Worked example: density of states near the Fermi level and work function of films that contain gallium

We start from a table of 10 films that contain gallium. The columns give the density of states near the Fermi level and work function, which were obtained from HSE06 calculations run in the unnamed plane-wave code. All crystal structures were first relaxed with r2SCAN, and the calculations were then done on those structures.

\begin{tabular}{lrrrr}
\hline
crystal & crystal structure & film & DOS within 0.2 eV of the Fermi level (states/eV per atom) & work function (eV) \\
\hline
La2GaIn(110) & P4/mmm & 10.7 Å & 0.598 & 2.9 \\
Sc4GaPt3(11-20) & R-3m & 6.9 Å & 0.443 & 3.7 \\
Ti2GaC(10-10) & P6\_3/mmc & 10.5 Å & 0.359 & 3.7 \\
MgGa3Ni4(10-10) & R-3m & 3.6 Å & 0.354 & 3.8 \\
GaNi7P2(100) & I4/mmm & 3.6 Å & 0.348 & 4.9 \\
AlGa8Ni6(10-11) & R-3 & 11.1 Å & 0.320 & 4.5 \\
HfGaNi(10-10) & P-62m & 17.6 Å & 0.318 & 4.1 \\
Al4GaCo5(110) & P4/mmm & 8.0 Å & 0.311 & 4.7 \\
GaFe3(311) & Cu3Au type & 5.4 Å & 0.298 & 4.1 \\
ZnGaCuIr(100) & I-4m2 & 7.6 Å & 0.291 & 4.4 \\
\hline
\end{tabular}

Now compare density of states near the Fermi level with work function. On the whole, the crystals with a higher density of states near the Fermi level are the ones whose work function is smaller. Compare GaNi7P2(100) and GaFe3(311). GaNi7P2(100) has the higher density of states near the Fermi level, 0.348 states/eV per atom against 0.298 states/eV per atom. But its work function, 4.9 eV, is larger than the 4.1 eV of GaFe3(311).